**Crystals of 5 elements compared by shear modulus, bulk modulus and transverse speed of sound**

UPET calculations with PET-OMat-S give the shear modulus, bulk modulus and transverse speed of sound of the 20 crystals of 5 elements listed here.

```
crystal               shear modulus (GPa)  bulk modulus (GPa)  transverse speed of sound (km/s)
Ca3LiMgB3N6 (R-3m)                   65.7                90.1                             5.032
Si4GeSnPbC5 (Cm)                     96.1               137.1                             4.135
Ti2TaVSi4Ge4 (C222)                 100.8               141.8                             3.859
Sr4Al3GaSi4H4 (P3m1)                 42.0                51.0                             3.533
Al8CoPtRh4Ru2 (I4mm)                 99.4               187.5                             3.447
CoNi6IrSi4Ge4 (Pm)                   63.4               156.8                             2.829
SrNiWPbO6 (F-43m)                    63.9               138.5                             2.804
Lu2FeNi3B4C2 (C222)                  63.3               189.1                             2.727
Al2Ga3Sb3AsP (Cm)                    33.0                53.6                             2.687
Co2PbAs2H2O10 (C2/m)                 37.2                74.8                             2.604
Zn4Be2Te2Se3S (Cm)                   28.7                55.0                             2.425
BeCu2GeTe2Se2 (C2)                   27.7                55.9                             2.244
BeCu2GeTe3Se (P1)                    26.6                53.6                             2.173
Sc2AlGa4InAs8 (Pm)                   20.4                54.9                             2.141
Zn4CdTe2Se2S (Cm)                    22.7                48.6                             2.097
Y4Mg2Ni2CuAg (Amm2)                  22.5                62.0                             2.060
AlGaIn2Se3S3 (P1)                    19.8                63.0                             2.011
Ga4In4Bi3SbAs4 (R3m)                 23.5                41.3                             1.984
Li4Al2Ga2Te5Se3 (P1)                 15.1                29.7                             1.928
Sr2MgCd3Bi2Sb2 (Cm)                  15.0                33.5                             1.560
```

The bulk modulus is highest for Lu2FeNi3B4C2, at 189.1 GPa, and lowest for Li4Al2Ga2Te5Se3, at 29.7 GPa. Bulk modulus and shear modulus tend to increase together across the table. Counter to this, the shear modulus of AlGaIn2Se3S3 (19.8 GPa) is lower than that of Sr4Al3GaSi4H4 (42.0 GPa), although AlGaIn2Se3S3 has the higher bulk modulus (63.0 GPa against 51.0 GPa). For Al8CoPtRh4Ru2 and Lu2FeNi3B4C2, the bulk moduli are close (187.5 GPa, 189.1 GPa), the shear moduli distinctly apart (99.4 GPa, 63.3 GPa).